**Calculated volume per atom and density for crystals of space group P-3m1**

We calculated the volume per atom and density of 7 crystals of space group P-3m1 with PBE, using VASP. The results are shown in the table below. The mean atomic mass is not a result of the calculations. It follows directly from the chemical formula. As a rule, PBE gives slightly larger volumes than measurement does, which makes the densities slightly too low.

```
crystal   volume per atom (Å³)  density (g/cm³)  mean atomic mass (u)
La2Pb                    39.49              6.8                161.67
EuMg2Sb2                 29.60              5.0                 88.82
Sc2TiTe3                 24.62              5.9                 86.76
CaTl2H2                  22.93              6.5                 90.17
Si4O                     13.15              3.2                 25.67
Mo3H2                    11.08              8.7                 57.97
Mg2C3                     9.46              3.0                 16.93
```

The volume per atom and the mean atomic mass tend to go together here. In most cases, a crystal whose volume per atom is larger also has a mean atomic mass that is higher, although there can be exceptions. EuMg2Sb2 does not follow this pattern. Its volume per atom of 29.60 Å³ is larger than the 22.93 Å³ of CaTl2H2, yet its mean atomic mass, 88.82 u, is lower than that of CaTl2H2 (90.17 u). The crystal with the largest volume per atom is La2Pb (39.49 Å³), and the one with the smallest volume per atom is Mg2C3 (9.46 Å³).